Computed outward shift of the neighbours and density of states near the Fermi level, aluminium vacancies

Calculations with r2SCAN in VASP gave the outward shift of the neighbours and density of states near the Fermi level of the 10 aluminium vacancies in this table.

```
crystal,crystal structure,defect,mean outward shift of neighbours (Å),DOS within 0.4 eV of the Fermi level (states/eV per atom)
Al4Ir2Ru2Mo,P3m1,"Al vacancy (next to 1 Ir, 3 Mo and 6 Ru), cell of 35 atoms",-0.246,0.59
Al2Pd,antifluorite,"Al vacancy, cell of 47 atoms",-0.124,0.35
AlCu3,Pmmm,"Al vacancy, cell of 31 atoms",-0.040,0.28
AlIr,R-3m,"Al vacancy, cell of 31 atoms",-0.025,0.49
Ta3Al5,P4/mmm,"Al vacancy (next to 8 Al and 4 Ta), cell of 31 atoms",-0.023,0.35
TiTaNbAl9,Fmm2,"Al vacancy (next to 8 Al, 1 Nb, 2 Ta and 1 Ti), cell of 35 atoms",-0.022,0.35
TiNbAl2Ru4,P4/mmm,"Al vacancy (site 1 of 2), cell of 31 atoms",0.001,0.70
NbAlRu2,Heusler,"Al vacancy, cell of 31 atoms",0.005,0.34
Nb6AlGa,Pm-3,"Al vacancy, cell of 31 atoms",0.017,1.20
AlIn2As2N,Imm2,"Al vacancy, cell of 29 atoms",0.765,0.33
```

The highest density of states near the Fermi level belongs to the Al vacancy in Nb6AlGa, at 1.20 states/eV per atom, and the lowest density of states near the Fermi level to the Al vacancy in AlCu3, at 0.28 states/eV per atom. No clear link between outward shift of the neighbours and density of states near the Fermi level appears in these data. For the 4 crystals that contain niobium, the mean density of states near the Fermi level is 0.65 states/eV per atom. For the rest it is 0.40 states/eV per atom.